Sheets that contain magnesium and their calculated ionisation energy and minimum direct gap

This table holds calculated values of the ionisation energy and minimum direct gap for 12 sheets that contain magnesium, obtained with PBEsol in Quantum ESPRESSO.

```
crystal	ionisation energy (eV)	minimum direct gap (eV)
MgH2O2	4.47	3.3
MgAl2Se4	4.93	1.3
MgBi2Se4	5.17	1.5
MgSc2Se4	5.63	1.9
MgI2	6.39	4.1
CaMg2I6	6.43	3.6
Y2MgH8	6.71	2.7
CaMg2Br6	7.39	4.6
MgZnCl4	7.82	4.9
CaMgCl4	8.17	5.5
CaMg2Cl6	8.20	5.5
MgCl2	8.23	6.0
```

The ionisation energy and the minimum direct gap largely go together: a higher ionisation energy usually comes with a larger minimum direct gap. MgBi2Se4 and MgH2O2 go against this tendency: MgBi2Se4 has the higher ionisation energy (5.17 eV against 4.47 eV), yet its minimum direct gap is smaller (1.5 eV against 3.3 eV). For the crystals that contain selenium, 3 in number, the mean minimum direct gap is 1.6 eV, while the remaining crystals average 4.5 eV.